### Minimum direct gap, surface energy and electron affinity for films that contain zinc

Calculated minimum direct gap, surface energy and electron affinity for 6 films that contain zinc are given in the table. The calculations used PW91 as implemented in SIESTA.

```json
[
  {"crystal": "Mg2ZnO3(001)", "crystal structure": "Immm", "film": "18.1 Å", "minimum direct gap (eV)": 1.5, "surface energy (J/m²)": 2.22, "electron affinity (eV)": 2.576},
  {"crystal": "MgZnTe2(100)", "crystal structure": "Pmn2_1", "film": "4.5 Å", "minimum direct gap (eV)": 3.1, "surface energy (J/m²)": 0.26, "electron affinity (eV)": 2.729},
  {"crystal": "ZnCdTe2(11-20)", "crystal structure": "R3m", "film": "4.5 Å", "minimum direct gap (eV)": 2.3, "surface energy (J/m²)": 0.20, "electron affinity (eV)": 3.223},
  {"crystal": "MgZnO2(11-20)", "crystal structure": "P3m1", "film": "9.9 Å", "minimum direct gap (eV)": 2.1, "surface energy (J/m²)": 1.27, "electron affinity (eV)": 3.632},
  {"crystal": "ZnS2(001)", "crystal structure": "Pa-3", "film": "12.0 Å", "minimum direct gap (eV)": 1.9, "surface energy (J/m²)": 0.30, "electron affinity (eV)": 3.706},
  {"crystal": "ZnO(10-10)", "crystal structure": "wurtzite", "film": "8.5 Å", "minimum direct gap (eV)": 1.2, "surface energy (J/m²)": 1.06, "electron affinity (eV)": 4.716}
]
```

Of the crystals listed, Mg2ZnO3(001) has the highest surface energy, at 2.22 J/m², while ZnCdTe2(11-20) has the lowest, at 0.20 J/m². As a rule, though not without exceptions, a higher surface energy goes together with a smaller minimum direct gap in this table. This does not hold for Mg2ZnO3(001) and ZnO(10-10). Although the surface energy of Mg2ZnO3(001) is higher (2.22 J/m² compared with 1.06 J/m²), its minimum direct gap is larger (1.5 eV compared with 1.2 eV).